Table of change in volume per atom, distance to the site's neighbours and density of states near the Fermi level for point defects in crystals that contain lanthanum

Consider 9 point defects in crystals that contain lanthanum. For each of them, change in volume per atom, distance to the site's neighbours and density of states near the Fermi level were calculated with PBE, using VASP, and the results are collected in the table.

```
crystal	crystal structure	defect	change in volume (%)	mean distance to neighbours (Å)	DOS within 0.4 eV of the Fermi level (states/eV per atom)
LaB12	Fm-3m	8.33% N	-2.937	1.7364	0.1
LaB4C2	Amm2	Zr-doped, cell of 28 atoms	-1.051	3.0102	0.2
Ca3LaSi8	P-4m2	6.25% Al	0.274	2.4342	0.3
LaAl2Ru2B	P4/mmm	Co-doped, cell of 24 atoms	-1.137	2.0457	0.4
La2Mg17	P6_3/mmc	Cd-doped, cell of 38 atoms	-0.451	3.2280	0.5
LaZn2	cubic Laves	6.25% Al	0.108	2.8377	0.6
LaIr2	cubic Laves	25% Cu	-2.119	2.6628	0.7
LaZn	CsCl type	Al-doped, cell of 32 atoms	0.164	3.2693	1.0
La4Bi3	I-43d	16.7% Mg	0.156	3.4890	1.1
```

At the top of the range stands La4Bi3 with 16.7% Mg, with a density of states near the Fermi level of 1.1 states/eV per atom. At the bottom stands LaB12 with 8.33% N, with 0.1 states/eV per atom. As a rule, though not without exceptions, a larger distance to the site's neighbours goes together with a higher density of states near the Fermi level in this table. Compare Zr-doped LaB4C2 with Co-doped LaAl2Ru2B. With 3.0102 Å against 2.0457 Å, Zr-doped LaB4C2 has the larger distance to the site's neighbours, and still its density of states near the Fermi level is lower: 0.2 states/eV per atom against 0.4 states/eV per atom. Both Cd-doped La2Mg17 and Al-doped LaZn have close values of distance to the site's neighbours (3.2280 Å and 3.2693 Å), yet Cd-doped La2Mg17 has a density of states near the Fermi level of 0.5 states/eV per atom and Al-doped LaZn one of 1.0 states/eV per atom.